For 10 crystals that contain gold, the volume per atom and elastic constant C11 were calculated in MACE 0.3.16 at the MACE-MPA-0 level and are listed below.

| crystal | volume per atom (Å³) | C11 (GPa) |
|---|---|---|
| In4CoAu (R-3m) | 22.1 | 110 |
| Ga2AgAu (Heusler) | 18.2 | 67 |
| In4Co3Au (P3m1) | 18.5 | 56 |
| SrAu2SnO4 (P-3m1) | 17.7 | 68 |
| GdAuSb2 (P4/nmm) | 24.8 | 108 |
| FeNi4Au2 (R-3m) | 13.5 | 265 |
| Mg2ZnAu3 (R-3m) | 18.7 | 136 |
| AuBi4 (P4/nbm) | 30.0 | 80 |
| InAu4Sb (F-43m) | 21.3 | 87 |
| NiAuPb4 (I422) | 24.6 | 80 |

Across these crystals, volume per atom shows no clear dependence on elastic constant C11. At the top of the volume per atom range sits AuBi4 with 30.0 Å³. At the bottom is FeNi4Au2 with 13.5 Å³.